# Formation energy, minimum optical phonon frequency and volume per atom of crystals that contain lithium

We calculated the formation energy, minimum optical phonon frequency and volume per atom of 9 crystals that contain lithium with PBEsol. The calculations used Quantum ESPRESSO 7.5. The table gives the results.

```
crystal	structure	formation energy (eV/atom)	min. optical phonon at Γ (cm⁻¹)	volume per atom (Å³)
LiNbO3	Amm2	-2.539	-141	12.3
LiPF4	P-43m	-2.067	-229	13.6
Li3PO4	I4/mmm	-2.021	-522	7.6
LiGePO4	I-4	-1.945	-68	13.5
Li2CdGeO4	C2/m	-1.714	109	10.2
Li2AgCl3	Immm	-1.381	44	18.0
CsLiO	Cmcm	-1.368	50	25.1
Li3Cd	Fm-3m	-0.172	179	17.7
LiC	Immm	0.052	291	11.4
```

The minimum optical phonon frequency is highest for LiC, at 291 cm⁻¹, and lowest for Li3PO4, at −522 cm⁻¹. The minimum optical phonon frequency largely follows the formation energy. Crystals with a higher formation energy mostly show a higher minimum optical phonon frequency. Compare Li3PO4 with LiNbO3. The formation energy of Li3PO4 is higher, at −2.021 eV/atom against −2.539 eV/atom. But its minimum optical phonon frequency is lower, at −522 cm⁻¹ against −141 cm⁻¹. For the 3 crystals that contain phosphorus, the minimum optical phonon frequency averages −273 cm⁻¹. The remaining crystals average 89 cm⁻¹. The table lists phonon frequencies. A negative value stands for an imaginary frequency. Such a mode shows that the structure is unstable in this form.